The table lists linear thermal expansion coefficient at 300 K and longitudinal speed of sound for 6 crystals of space group Pm-3m. All values were calculated with PET-OMAD-S in UPET.

| crystal | linear thermal expansion at 300 K (×10⁻⁶/K) | longitudinal speed of sound (km/s) |
|---|---|---|
| Ti3NbH8 | 3.18 | 5.7 |
| Y4AsP3 | 13.38 | 5.5 |
| Mg4Se3S | 17.37 | 5.7 |
| Li4BrCl3 | 38.74 | 4.9 |
| Na4BrCl3 | 40.76 | 4.2 |
| K4BrCl3 | 41.23 | 3.6 |

The longitudinal speed of sound falls steadily in the series Li4BrCl3 4.9 km/s, Na4BrCl3 4.2 km/s, K4BrCl3 3.6 km/s, in which one element moves down its group. In general, the higher the longitudinal speed of sound, the smaller the linear thermal expansion coefficient at 300 K. One exception is Mg4Se3S against Y4AsP3. Mg4Se3S has the higher longitudinal speed of sound (5.7 km/s against 5.5 km/s), but its linear thermal expansion coefficient at 300 K is larger: 17.37 ×10⁻⁶/K against 13.38 ×10⁻⁶/K.